**Volume per atom and shear modulus of crystals that contain phosphorus**

Below are 10 crystals that contain phosphorus. Their volume per atom and shear modulus were calculated with SevenNet-0. The program was SevenNet 0.13.0.

| crystal | structure | volume per atom (Å³) | shear modulus (GPa) |
|---|---|---|---|
| TaPO4 | Cmcm | 11.3 | 61.52 |
| Ta2V2Si4AsP3 | I4mm | 14.6 | 38.62 |
| Ta2Nb2WMoP6 | Amm2 | 15.4 | 69.77 |
| TiSiP2O | Cc | 18.6 | 14.33 |
| Al6P5N | C222 | 18.6 | 35.95 |
| EuZnAlP2 | P2_1/m | 20.3 | 26.11 |
| Ga5AsP4 | I-4m2 | 21.3 | 28.66 |
| Ga2InP3 | I-4m2 | 22.5 | 28.55 |
| Ga8Sb3As2P3 | Pm | 24.5 | 21.00 |
| In6Sb2AsP3 | Pm | 30.1 | 15.52 |

The shear modulus ranges from 14.33 GPa for TiSiP2O to 69.77 GPa for Ta2Nb2WMoP6. The shear modulus and the volume per atom tend to move in opposite directions. There may be exceptions. Not every pair follows the trend. For Ga2InP3, the shear modulus is 28.55 GPa and the volume per atom is 22.5 Å³. For TiSiP2O, they are 14.33 GPa and 18.6 Å³. So Ga2InP3 has the higher shear modulus but the larger volume per atom. 3 crystals in the table contain tantalum. Their mean shear modulus is 56.64 GPa. The mean for the others is 24.30 GPa.